Tabulated maximum zone-centre phonon frequency without LO shift, longitudinal speed of sound and Debye temperature for elemental crystals

For 8 elemental crystals, the maximum zone-centre phonon frequency without LO shift, longitudinal speed of sound and Debye temperature were computed with the chgnet package using CHGNet 0.3.0. The values are collected in the table below.

```
crystal  structure  max. phonon at Γ, no LO shift (cm⁻¹)  longitudinal speed of sound (km/s)  elastic Debye temperature (K)
Ti          P6/mmm                                 81.37                                 4.0                         118.41
Zr             hcp                                117.34                                 4.1                         142.00
Al        P6_3/mmc                                200.71                                 5.0                         267.40
Ru             hcp                                 99.01                                 5.5                         273.21
Co             hcp                                167.98                                 4.0                         292.35
Ni             hcp                                289.87                                 6.0                         448.44
Si         diamond                                381.56                                 7.4                         518.67
C          diamond                                985.42                                13.6                        1540.15
```

Where the Debye temperature is higher, the longitudinal speed of sound is usually higher too. The tendency is not without exceptions. Thus Co has a higher Debye temperature than Al (292.35 K against 267.40 K), yet its longitudinal speed of sound is lower: 4.0 km/s compared with 5.0 km/s.